**Defect formation energy, outward shift of the neighbours and density of states near the Fermi level of point defects in crystals that contain sodium**

Let's look at 8 point defects in crystals that contain sodium. We use VASP with r2SCAN to calculate their defect formation energy, outward shift of the neighbours and density of states near the Fermi level, and the table sums them up.

```
crystal	crystal structure	defect	defect formation energy (eV)	mean outward shift of neighbours (Å)	DOS within 0.4 eV of the Fermi level (states/eV per atom)
Na2CdPb	F-43m	Pb-on-Cd antisite, cell of 32 atoms	0.43	0.089	0.20
Na2H	CdI2 type	H vacancy, cell of 26 atoms	0.60	0.059	0.19
Na2Li4HgPb	P4/mmm	Li-on-Hg antisite, cell of 32 atoms	1.04	0.079	0.36
NaAg2	cubic Laves	Na vacancy, cell of 23 atoms	0.92	-0.026	0.27
NaAu2	cubic Laves	Na vacancy, cell of 23 atoms	1.49	-0.035	0.25
Na5Cd2As3	I4/mmm	Cd vacancy, cell of 29 atoms	1.82	0.127	0.43
Na3InO2	Pmmm	In vacancy, cell of 23 atoms	0.73	0.197	0.20
NaAlSi	P4/nmm	Si-on-Al antisite, cell of 24 atoms	0.84	-0.062	0.12
```

Of all these crystals, the Pb-on-Cd antisite in Na2CdPb shows the lowest defect formation energy at 0.43 eV, while the Cd vacancy in Na5Cd2As3 reaches 1.82 eV, the highest defect formation energy here. Defect formation energy and density of states near the Fermi level tend to move together here: a higher defect formation energy usually comes with a higher density of states near the Fermi level. Not every pair follows it. The Si-on-Al antisite in NaAlSi has a defect formation energy of 0.84 eV and the Pb-on-Cd antisite in Na2CdPb one of 0.43 eV, but the density of states near the Fermi level of the Si-on-Al antisite in NaAlSi is 0.12 states/eV per atom, which is lower than the 0.20 states/eV per atom of the Pb-on-Cd antisite in Na2CdPb. These are neutral defects, and the energies assume atoms are exchanged with the pure elements.